This entry holds the minimum optical phonon frequency and density of 11 crystals of space group Immm, as calculated with PBEsol in the unnamed plane-wave code.

| crystal | min. optical phonon at Γ (cm⁻¹) | density (g/cm³) |
|---|---|---|
| TaCu2 | 116.0 | 12.633 |
| Hf2TiO6 | -191.2 | 9.080 |
| NbCu2 | 126.6 | 9.039 |
| VCu2 | 131.2 | 8.347 |
| SnPb2Se3 | 11.5 | 7.702 |
| Y2TaN3O | -333.9 | 7.388 |
| SnPb2S3 | -55.1 | 6.970 |
| Ba3LaBi2 | 35.3 | 6.643 |
| Ba3LaPb2 | 31.9 | 6.476 |
| Ge3SeS2 | -96.7 | 5.035 |
| CoNi4Si10 | 102.9 | 4.952 |

TaCu2 has the highest density here, at 12.633 g/cm³, and CoNi4Si10 the lowest, at 4.952 g/cm³. Sorting by minimum optical phonon frequency does not bring the densities into any recognisable order. The series VCu2 8.347 g/cm³, NbCu2 9.039 g/cm³, TaCu2 12.633 g/cm³ shows the density increasing with each step down the group. In the phonon table, a negative frequency stands for an imaginary one. An imaginary frequency means that the structure is not stable in this form.